## Table of calculated substitution energy and distance to the site's neighbours for silicon-doped crystals that contain tellurium

Calculations with the unnamed plane-wave code at the PBEsol level yielded the substitution energy and distance to the site's neighbours reported below for 11 silicon-doped crystals that contain tellurium.

| crystal | crystal structure | defect | substitution energy (eV) | mean distance to neighbours (Å) |
|---|---|---|---|---|
| GeSb2Te4 | R-3m | Si-doped, cell of 28 atoms | 0.3 | 2.8906 |
| GaTe | rock salt | Si-doped, cell of 54 atoms | 0.8 | 2.8483 |
| Sb3AsTe2Se3S | Cm | Si-doped, cell of 30 atoms | 0.8 | 2.7049 |
| InCuTe2 | I-42d | Si-doped, cell of 32 atoms | 1.5 | 2.6991 |
| Mg2InAgTe4 | I-42m | Si-doped, cell of 32 atoms | 1.6 | 2.6642 |
| Ga2Te3 | I4_1md | Si-doped, cell of 30 atoms | 1.4 | 2.5794 |
| In3AgP2Te2 | P-4m2 | Si-doped, cell of 32 atoms | 1.0 | 2.5558 |
| CdTe | wurtzite | Si-doped, cell of 36 atoms | 3.1 | 2.5546 |
| ZnAg2GeTe4 | I-4 | Si-doped, cell of 32 atoms | -0.1 | 2.5474 |
| HgTe | zinc blende | Si-doped, cell of 54 atoms | 1.6 | 2.4695 |
| Al2TeC | R3m | Si-doped, cell of 64 atoms | 0.8 | 1.8209 |

The substitution energy does not follow the distance to the site's neighbours in any evident way across this set. The largest distance to the site's neighbours in the table is found for Si-doped GeSb2Te4, at 2.8906 Å, and the smallest for Si-doped Al2TeC, at 1.8209 Å.